## Table: maximum shift of a host atom, outward shift of the neighbours and gap between filled and empty levels for point defects in crystals that contain hafnium

Below are 12 point defects in crystals that contain hafnium with their maximum shift of a host atom, outward shift of the neighbours and gap between filled and empty levels, each calculated in the unnamed plane-wave code using PBEsol.

```
crystal,crystal structure,defect,max. shift of a host atom (Å),mean outward shift of neighbours (Å),gap between filled and empty levels (eV)
ZrHf3Si4Se2S2,I4mm,"Hf vacancy (next to 4 S, 1 Se and 4 Si), cell of 47 atoms",0.055,0.01,0.00
ZrHf2Ni4Sb4,I-42m,"Sb-on-Hf antisite, cell of 33 atoms",0.070,-0.02,0.00
HfTi3O8,Cm,"O vacancy (site 4 of 8), cell of 35 atoms",0.134,-0.03,0.00
HfSnO4,P-42_1m,"Hf vacancy, cell of 47 atoms",0.234,0.13,0.00
HfNiGe,half-Heusler,"Ni vacancy, cell of 23 atoms",0.185,-0.07,0.14
ZrHf2Si3N8,P1,"N vacancy (site 1 of 8), cell of 27 atoms",0.305,0.07,0.15
ZrHf2Te2S4,–,"Te-on-Hf antisite, sheet, cell of 36 atoms",0.101,0.09,0.52
HfSiC2,P6_3mc,"Si-on-C antisite (next to 1 Hf and 3 Si), +0.8% biaxial strain in the (0001) plane, cell of 32 atoms",0.719,0.29,0.61
Zr2HfTiO8,I-42m,"Ti-on-Zr antisite, cell of 48 atoms",0.172,-0.17,3.14
CaHf2PbO6,Imm2,"Ca-on-Pb antisite, cell of 40 atoms",0.176,-0.13,3.46
ZrHfO4,I4_1/a,"Zr-on-Hf antisite, cell of 24 atoms",0.009,0.01,4.19
ZrHf3O8,Pmm2,"Zr-on-Hf antisite (site 1 of 2), cell of 48 atoms",0.009,0.01,4.34
```

At the top in outward shift of the neighbours stands the Si-on-C antisite in HfSiC2 with 0.29 Å, at the bottom the Ti-on-Zr antisite in Zr2HfTiO8 with -0.17 Å. Knowing the maximum shift of a host atom of a crystal here says little about its outward shift of the neighbours.